Crystals that contain cobalt: density of states near the Fermi level, degree of spin polarisation near the Fermi level and Fermi velocity

The table lists density of states near the Fermi level, degree of spin polarisation near the Fermi level and Fermi velocity for 9 crystals that contain cobalt, calculated with revPBE in GPAW 26.7.0.

| crystal | DOS within 0.2 eV of the Fermi level (states/eV per atom) | degree of spin polarisation (%) | mean Fermi velocity (×10⁵ m/s) |
|---|---|---|---|
| Al2Co (CdI2 type) | 0.6 | 13.4 | 4.746 |
| AlCo (WC type) | 0.6 | 26.2 | 4.438 |
| FeCo (CsCl type) | 0.7 | 53.9 | 3.705 |
| CoSi (CsCl type) | 0.8 | 57.7 | 2.559 |
| TiCo (CsCl type) | 0.8 | 54.5 | 3.554 |
| MgFeCo2 (Heusler) | 0.8 | 54.1 | 2.526 |
| CoSe (NiAs type) | 1.0 | 5.0 | 3.108 |
| CdFeCo2 (Heusler) | 1.0 | 61.6 | 2.699 |
| CoNi2Sn (F-43m) | 1.5 | 61.7 | 2.137 |

CoNi2Sn has the highest degree of spin polarisation near the Fermi level in the table, 61.7 %, and CoSe the lowest, 5.0 %. The degree of spin polarisation near the Fermi level and the Fermi velocity tend to move in opposite directions across the table. Counterexample: AlCo, degree of spin polarisation near the Fermi level 26.2 %, Fermi velocity 4.438 ×10⁵ m/s, against CoSe, degree of spin polarisation near the Fermi level 5.0 %, Fermi velocity 3.108 ×10⁵ m/s. The degree of spin polarisation near the Fermi level is higher for AlCo, the Fermi velocity higher.